# The maximum atomic spin moment and formation energy of crystals of space group C2/m that contain oxygen

The following table gives calculated maximum atomic spin moment and formation energy for 14 crystals of space group C2/m that contain oxygen. The calculations used PBE+U as implemented in VASP.

\begin{tabular}{lrr}
\hline
crystal & max. spin moment of an atom (μB) & formation energy (eV/atom) \\
\hline
Li6Fe5CoO12 & 4.3 & -1.885 \\
Na3V2FeO6 & 4.3 & -2.170 \\
FeNi2Cu3O6 & 4.2 & -1.115 \\
Cr2As2O7 & 3.8 & -1.818 \\
Na3VCr3O8 & 2.9 & -2.311 \\
K2Cr2Bi2O7 & 2.8 & -1.766 \\
LuV4Co3O12 & 2.7 & -2.276 \\
Na2Cr6O13 & 2.6 & -1.970 \\
K2Cr8O17 & 2.6 & -1.982 \\
La2Cr2GeO9 & 2.5 & -2.761 \\
Na2V3SbO8 & 1.9 & -2.309 \\
Ca2NiAs2O8 & 1.8 & -2.262 \\
Na2Ti7V2O19 & 1.0 & -3.137 \\
Lu2Y3V2O12 & 0.6 & -3.557 \\
\hline
\end{tabular}

A higher formation energy tends to go with a larger maximum atomic spin moment, although not in every case. One departure from the trend concerns K2Cr2Bi2O7 and Na3V2FeO6. The formation energy is −1.766 eV/atom for K2Cr2Bi2O7 and −2.170 eV/atom for Na3V2FeO6, while the maximum atomic spin moment is 2.8 μB and 4.3 μB respectively, so the maximum atomic spin moment of K2Cr2Bi2O7 is smaller. Among the crystals listed, FeNi2Cu3O6 has the highest formation energy, at −1.115 eV/atom, and Lu2Y3V2O12 the lowest formation energy, at −3.557 eV/atom.